### Calculated density, mean nearest-neighbour distance and formation energy of crystals of three elements

This exercise uses calculated data for 10 crystals of three elements. The table gives density, mean nearest-neighbour distance and formation energy, obtained with PBEsol in VASP. Note on the mass column: it comes from the formula alone, not from the calculations.

```
crystal,density (g/cm³),mean nearest-neighbour distance (Å),mean atomic mass (u),formation energy (eV/atom)
SiGeSn (P3m1),4.8,2.487,73.1,0.1115
TiSiGe (Pmc2_1),5.5,2.531,49.5,-0.5048
InAu4Bi (P-6m2),15.3,2.827,185.3,0.0369
TiAgS2 (C2/m),5.0,2.381,55.0,-0.9610
K2SnI6 (Fm-3m),4.3,3.120,106.5,-1.0196
Pb8Se5S3 (Pmmm),8.1,2.998,134.3,-0.5333
In3AsP2 (P-3m1),6.3,2.740,80.2,-0.0359
ZnPbS2 (R-3m),6.9,2.654,84.2,-0.4963
LiScF4 (R-3m),3.2,2.098,21.3,-3.5275
Ta3VN5 (Cm),11.5,2.055,73.8,-1.2514
```

Look at the column for the mean nearest-neighbour distance. Its largest entry, 3.120 Å, is that of K2SnI6. Its smallest entry, 2.055 Å, is that of Ta3VN5. Next we compare the mean nearest-neighbour distance with the mean atomic mass. Crystals with a larger mean nearest-neighbour distance mostly have a higher mean atomic mass as well. An exception to the trend: TiSiGe has a larger mean nearest-neighbour distance than Ta3VN5 (2.531 Å against 2.055 Å), but a lower mean atomic mass (49.5 u against 73.8 u). Next, compare K2SnI6 with InAu4Bi. This comparison also goes against the tendency. The mean nearest-neighbour distance is 3.120 Å for K2SnI6 and 2.827 Å for InAu4Bi, so the mean nearest-neighbour distance of K2SnI6 is larger. The mean atomic mass is 106.5 u for K2SnI6 and 185.3 u for InAu4Bi. Thus the mean atomic mass of K2SnI6 is lower than that of InAu4Bi.